What follows is a table of 6 bismuth-doped crystals that contain silicon together with their substitution energy, distance to the site's neighbours, density of states near the Fermi level and change in volume per atom. The values are not measured but calculated, using r2SCAN as implemented in the unnamed plane-wave code.

| crystal | crystal structure | defect | substitution energy (eV) | mean distance to neighbours (Å) | DOS within 0.4 eV of the Fermi level (states/eV per atom) | change in volume (%) |
|---|---|---|---|---|---|---|
| UOs2Si2 | I4/mmm | Bi-doped, cell of 40 atoms | 3.698 | 2.6342 | 0.6 | 2.215 |
| VSiC2 | P3m1 | Bi-doped, cell of 48 atoms | 4.068 | 2.3108 | 0.4 | 2.561 |
| Ni3Si | Cu3Au type | Bi-doped, cell of 32 atoms | 3.265 | 2.5923 | 0.6 | 3.804 |
| TaSi4C5 | P3m1 | Bi-doped, cell of 40 atoms | 4.527 | 2.3964 | 0.2 | 1.770 |
| WSi2 | I4/mmm | Bi-doped, cell of 48 atoms | 4.610 | 2.7404 | 0.1 | 2.128 |
| Si5Ge6Pb | P3m1 | Bi-doped, cell of 36 atoms | 1.211 | 2.8388 | 0.2 | 1.907 |

The density of states near the Fermi level and the change in volume per atom tend to go together: where the density of states near the Fermi level is higher, the change in volume per atom is mostly larger as well. A departure from this tendency is seen for Bi-doped TaSi4C5 and Bi-doped WSi2. Of the two, Bi-doped TaSi4C5 has the higher density of states near the Fermi level, 0.2 states/eV per atom compared with 0.1 states/eV per atom, whereas its change in volume per atom, 1.770 %, is smaller than the 2.128 % of Bi-doped WSi2.

Throughout, the defects carry no charge, and their energies are referred to the pure elements as the source and sink of atoms.